**Computed densities of states near the Fermi level for crystals that contain chromium**

Listed below are 6 crystals that contain chromium together with their densities of states near the Fermi level. These values were obtained from PBEsol calculations in CP2K 2026.2. Prior to these calculations, all structures were relaxed with PBE. The values of mean atomic mass were taken from the formulas and are not outputs of the calculations.

| crystal | structure | mean atomic mass (u) | DOS within 0.2 eV of the Fermi level (states/eV per atom) |
|---|---|---|---|
| CrCoSi2 | P2_1 | 41.77 | 0.79 |
| CrFeBP | Pmn2_1 | 37.41 | 1.33 |
| Cr3Ga2W3 | Pmm2 | 105.87 | 0.63 |
| ZrCrRu2 | P4/mmm | 86.34 | 1.87 |
| CrMoN2 | R-3m | 43.99 | 0.56 |
| Ta2CrRuN4 | P3m1 | 71.37 | 0.74 |

Of the crystals in the table, ZrCrRu2 has the highest density of states near the Fermi level, at 1.87 states/eV per atom, and CrMoN2 has the lowest, at 0.56 states/eV per atom. From these data, no systematic connection between mean atomic mass and density of states near the Fermi level can be identified.